The following data cover 9 crystals of space group I4/mmm that contain oxygen. Their band gap, formation energy, effective electron mass and density were calculated with PBE, using VASP.

| crystal | band gap (eV) | formation energy (eV/atom) | electron mass (mₑ) | density (g/cm³) |
|---|---|---|---|---|
| Ba2Hf2SO5 | 2.156 | -3.02 | 0.4 | 7.52 |
| SiO2 | 5.355 | -2.80 | 0.6 | 1.86 |
| Li2MgNb2O7 | 1.525 | -2.45 | 0.4 | 3.95 |
| Li2Nb2PbO7 | 1.565 | -2.36 | 0.4 | 5.90 |
| Ba3Sn2O7 | 1.626 | -2.30 | 0.3 | 6.61 |
| BaSr2Sn4PbO12 | 0.854 | -1.98 | 0.2 | 6.98 |
| Na12I2BrClO4 | 1.942 | -1.37 | 0.3 | 2.91 |
| CsRb5Br2O2 | 0.323 | -1.30 | 0.3 | 3.49 |
| RbAgO | 1.418 | -0.80 | 0.6 | 4.52 |

Crystals with a larger band gap tend to have a lower formation energy. Na12I2BrClO4 is an exception: its band gap is larger than that of Li2MgNb2O7 (1.942 eV against 1.525 eV), yet its formation energy is higher (-1.37 eV/atom against -2.45 eV/atom). Calculations with PBE generally underestimate band gaps relative to measurement.